The table lists the longitudinal speed of sound, bulk modulus and maximum zone-centre phonon frequency without LO shift of 9 crystals of two elements, calculated with PBEsol in VASP.

| crystal | structure | longitudinal speed of sound (km/s) | bulk modulus (GPa) | max. phonon at Γ, no LO shift (cm⁻¹) |
|---|---|---|---|---|
| Ag2Se | Cmcm | 2.36 | 29.07 | 228 |
| CdTe | P6_222 | 3.28 | 47.36 | 170 |
| Pt3Pb | Cu3Au type | 3.75 | 205.45 | 157 |
| HfSe2 | Pca2_1 | 3.98 | 84.20 | 236 |
| Ni3Pb | Cu3Au type | 4.69 | 168.65 | 232 |
| Al3Cd | P-6m2 | 4.86 | 75.08 | 306 |
| YNi2 | cubic Laves | 5.11 | 132.53 | 264 |
| TiIn | P4/mmm | 5.12 | 109.12 | 240 |
| Nb2C | CdI2 type | 6.28 | 234.33 | 633 |

Maximum zone-centre phonon frequency without LO shift and longitudinal speed of sound tend to rise together, with a higher maximum zone-centre phonon frequency without LO shift mostly paired with a higher longitudinal speed of sound. Exceptions exist. For Ag2Se, the maximum zone-centre phonon frequency without LO shift is 228 cm⁻¹ and the longitudinal speed of sound 2.36 km/s, for Pt3Pb they are 157 cm⁻¹ and 3.75 km/s, so the maximum zone-centre phonon frequency without LO shift of Ag2Se is higher while its longitudinal speed of sound is lower. At 6.28 km/s, the longitudinal speed of sound of Nb2C is the highest in the table. At 2.36 km/s, that of Ag2Se is the lowest.